Here are 9 crystals of three elements, and for each one we've got the minimum optical phonon frequency, mean nearest-neighbour distance and maximum zone-centre phonon frequency without LO shift, computed with MACE-MPA-0 using MACE 0.3.16.

| crystal | min. optical phonon at Γ (cm⁻¹) | mean nearest-neighbour distance (Å) | max. phonon at Γ, no LO shift (cm⁻¹) |
|---|---|---|---|
| BSbN2 (R3m) | 160 | 1.7358 | 848 |
| Li2NbF6 (P-31m) | 139 | 2.0443 | 541 |
| ZrHf3O8 (P1) | 110 | 2.0817 | 694 |
| Co2PtRh (R-3m) | 71 | 2.6242 | 228 |
| InRuF4 (P-43m) | 70 | 2.1125 | 417 |
| Mg3Te2Se (P-6m2) | 16 | 2.8970 | 288 |
| InAgO (Cmme) | -56 | 2.1727 | 447 |
| Cu6PbO5 (I4mm) | -109 | 2.0226 | 442 |
| Y2GeS4 (I-4m2) | -110 | 2.7189 | 255 |

Of all the crystals listed, BSbN2 comes out with the highest maximum zone-centre phonon frequency without LO shift, 848 cm⁻¹, while Co2PtRh has the lowest, 228 cm⁻¹. Mean nearest-neighbour distance and maximum zone-centre phonon frequency without LO shift mostly pull in opposite directions in this table. It doesn't hold for ZrHf3O8 compared with Cu6PbO5. Its mean nearest-neighbour distance is larger (2.0817 Å against 2.0226 Å), yet its maximum zone-centre phonon frequency without LO shift, at 694 cm⁻¹, is higher than that of Cu6PbO5, at 442 cm⁻¹. ZrHf3O8 and InRuF4 show that matching mean nearest-neighbour distance doesn't mean matching maximum zone-centre phonon frequency without LO shift: 2.0817 Å and 2.1125 Å for mean nearest-neighbour distance, but 694 cm⁻¹ and 417 cm⁻¹ for maximum zone-centre phonon frequency without LO shift. In this table, a negative phonon frequency is how an imaginary frequency gets written down. If you see one, the structure isn't stable in this form.